**Maximum gap near the Fermi level, distance to the site's neighbours, change in volume per atom and maximum atomic spin moment across antimony-doped crystals**

This screening covered 18 antimony-doped crystals. Their maximum gap near the Fermi level, distance to the site's neighbours, change in volume per atom and maximum atomic spin moment were computed with PBEsol in the unnamed plane-wave code and are collected in the table.

| crystal | crystal structure | defect | max. gap near the Fermi level (eV) | mean distance to neighbours (Å) | change in volume (%) | max. spin moment of an atom (μB) |
|---|---|---|---|---|---|---|
| Ba3SiO5 | I4/mcm | Sb-doped, cell of 36 atoms | 1.708 | 1.96 | 4.02 | 0.22 |
| Ga2S3 | Cc | Sb-doped, cell of 40 atoms | 1.060 | 2.60 | 1.81 | 0.25 |
| Ca2SiO4 | I4/mmm | Sb-doped, cell of 35 atoms | 2.743 | 2.04 | 7.23 | 0.20 |
| Al2CuAsSe2 | I-4m2 | Sb-doped, cell of 30 atoms | 0.471 | 2.56 | 1.72 | 0.14 |
| Mg2AlAgTe4 | I-42m | Sb-doped, cell of 40 atoms | 1.276 | 2.73 | 0.08 | 0.21 |
| CsGdCdTe3 | Cmcm | Sb-doped, cell of 36 atoms | 0.409 | 3.00 | −0.38 | 6.91 |
| Si2GeSnO8 | C2 | Sb-doped, cell of 48 atoms | 1.841 | 1.98 | 2.15 | 0.19 |
| MgSiO3 | C2/c | Sb-doped, cell of 60 atoms | 2.418 | 1.99 | 2.57 | 0.20 |
| Hf3SiO8 | Immm | Sb-doped, cell of 48 atoms | 1.621 | 2.09 | 2.86 | 0.12 |
| SnSiO4 | I-4 | Sb-doped, cell of 30 atoms | 2.209 | 1.96 | 5.11 | 0.09 |
| SiGe3O8 | C2 | Sb-doped, cell of 24 atoms | 1.841 | 1.99 | 5.82 | 0.21 |
| Zn4CdTe4Se | Imm2 | Sb-doped, cell of 50 atoms | 0.967 | 2.95 | 0.86 | 0.30 |
| ZrSiO4 | I4_1/amd | Sb-doped, cell of 48 atoms | 2.562 | 2.24 | 0.67 | 0.25 |
| ZrO2 | P2_1/c | Sb-doped, cell of 48 atoms | 1.791 | 2.20 | 0.64 | 0.18 |
| Sr5TeSe4 | I4/m | Sb-doped, cell of 40 atoms | 1.284 | 3.24 | 1.13 | 0.44 |
| MgZnSi2O6 | R3 | Sb-doped, cell of 40 atoms | 2.801 | 2.08 | 4.61 | 0.13 |
| Mg2SiO4 | Cmc2_1 | Sb-doped, cell of 42 atoms | 2.165 | 2.10 | 5.26 | 0.15 |
| CdAg2SiS4 | Pmn2_1 | Sb-doped, cell of 32 atoms | 0.663 | 2.50 | 3.03 | 0.16 |

Of all the crystals in the table, Sb-doped MgZnSi2O6 has the largest maximum gap near the Fermi level (2.801 eV) and Sb-doped CsGdCdTe3 has the smallest maximum gap near the Fermi level (0.409 eV). Crystals with a larger maximum gap near the Fermi level tend to have a smaller distance to the site's neighbours, though not without exceptions. The rule does not hold for every pair. Although Sb-doped ZrSiO4 has the larger maximum gap near the Fermi level (2.562 eV, compared with 1.708 eV for Sb-doped Ba3SiO5), its distance to the site's neighbours of 2.24 Å is larger than the 1.96 Å of Sb-doped Ba3SiO5. The tendency fails for Sb-doped Sr5TeSe4 and Sb-doped Al2CuAsSe2 as well. Although Sb-doped Sr5TeSe4 is the one with the larger maximum gap near the Fermi level, at 1.284 eV versus 0.471 eV, its distance to the site's neighbours of 3.24 Å is larger than the 2.56 Å of Sb-doped Al2CuAsSe2. For the other crystals the mean maximum gap near the Fermi level is 0.876 eV, whereas the 11 crystals that contain oxygen average 2.155 eV.